**Maximum gap near the Fermi level, defect formation energy and outward shift of the neighbours of point defects in crystals that contain lithium**

This table covers 13 point defects in crystals that contain lithium. For each, it gives the maximum gap near the Fermi level, defect formation energy and outward shift of the neighbours, calculated with PBE in the unnamed code.

```json
[
  {"crystal": "LiTaO3", "crystal structure": "R3c", "defect": "O vacancy, cell of 39 atoms", "max. gap near the Fermi level (eV)": 2.981, "defect formation energy (eV)": 6.38, "mean outward shift of neighbours (Å)": 0.029},
  {"crystal": "Ca4LiGaAs4", "crystal structure": "Cm", "defect": "Ca vacancy (6-fold site), cell of 29 atoms", "max. gap near the Fermi level (eV)": 0.241, "defect formation energy (eV)": 4.23, "mean outward shift of neighbours (Å)": 0.064},
  {"crystal": "LiAgO", "crystal structure": "P-42m", "defect": "Li vacancy, cell of 23 atoms", "max. gap near the Fermi level (eV)": 0.891, "defect formation energy (eV)": 3.06, "mean outward shift of neighbours (Å)": 0.736},
  {"crystal": "Li2ZnSeO", "crystal structure": "P4/mmm", "defect": "Se-on-Zn antisite, cell of 40 atoms", "max. gap near the Fermi level (eV)": 0.232, "defect formation energy (eV)": 2.65, "mean outward shift of neighbours (Å)": 0.033},
  {"crystal": "Li4Nb3Mn3Te2O16", "crystal structure": "Cm", "defect": "Li vacancy (site 1 of 4), cell of 27 atoms", "max. gap near the Fermi level (eV)": 0.246, "defect formation energy (eV)": 2.03, "mean outward shift of neighbours (Å)": 0.147},
  {"crystal": "Li2ZrTeO6", "crystal structure": "R3", "defect": "Li vacancy (site 1 of 2), cell of 39 atoms", "max. gap near the Fermi level (eV)": 2.811, "defect formation energy (eV)": 4.93, "mean outward shift of neighbours (Å)": 0.130},
  {"crystal": "LiInSnO4", "crystal structure": "Pmc2_1", "defect": "Li vacancy, cell of 27 atoms", "max. gap near the Fermi level (eV)": 1.658, "defect formation energy (eV)": 4.68, "mean outward shift of neighbours (Å)": 0.128},
  {"crystal": "Li2TaNbO6", "crystal structure": "R3", "defect": "O vacancy (site 2 of 2), cell of 39 atoms", "max. gap near the Fermi level (eV)": 3.002, "defect formation energy (eV)": 6.08, "mean outward shift of neighbours (Å)": 0.058},
  {"crystal": "LiHO", "crystal structure": "–", "defect": "Li vacancy, sheet, cell of 23 atoms", "max. gap near the Fermi level (eV)": 3.816, "defect formation energy (eV)": 5.02, "mean outward shift of neighbours (Å)": 0.175},
  {"crystal": "Li3PSe2S2", "crystal structure": "P-42_1m", "defect": "Li-on-Se antisite, cell of 32 atoms", "max. gap near the Fermi level (eV)": 0.979, "defect formation energy (eV)": 0.76, "mean outward shift of neighbours (Å)": -0.031},
  {"crystal": "LiAuS", "crystal structure": "Fddd", "defect": "S-on-Au antisite, cell of 24 atoms", "max. gap near the Fermi level (eV)": 1.576, "defect formation energy (eV)": 1.28, "mean outward shift of neighbours (Å)": 0.190},
  {"crystal": "Na2LiRh3O6", "crystal structure": "C2/m", "defect": "Rh-on-Na antisite, cell of 36 atoms", "max. gap near the Fermi level (eV)": 0.350, "defect formation energy (eV)": 5.03, "mean outward shift of neighbours (Å)": -0.033},
  {"crystal": "LiF", "crystal structure": "rock salt", "defect": "Li vacancy, cell of 53 atoms", "max. gap near the Fermi level (eV)": 8.788, "defect formation energy (eV)": 6.61, "mean outward shift of neighbours (Å)": 0.106}
]
```

The maximum gap near the Fermi level ranges from 0.232 eV for the Se-on-Zn antisite in Li2ZnSeO to 8.788 eV for the Li vacancy in LiF. The maximum gap near the Fermi level largely follows the defect formation energy. Crystals with a higher defect formation energy mostly show a larger maximum gap near the Fermi level. Compare the Ca vacancy in Ca4LiGaAs4 with the Li-on-Se antisite in Li3PSe2S2. The defect formation energy of the Ca vacancy in Ca4LiGaAs4 is higher, at 4.23 eV against 0.76 eV. But its maximum gap near the Fermi level is smaller, at 0.241 eV against 0.979 eV. Likewise, the Rh-on-Na antisite in Na2LiRh3O6 has a higher defect formation energy than the Li vacancy in LiInSnO4 (5.03 eV vs. 4.68 eV) but a smaller maximum gap near the Fermi level (0.350 eV vs. 1.658 eV). The defect formation energy of the Li vacancy in LiHO (5.02 eV) is close to that of the Rh-on-Na antisite in Na2LiRh3O6 (5.03 eV). The maximum gap near the Fermi level, however, is 3.816 eV for the Li vacancy in LiHO and 0.350 eV for the Rh-on-Na antisite in Na2LiRh3O6. All defects are neutral. Their energies refer to atoms exchanged with the pure elements.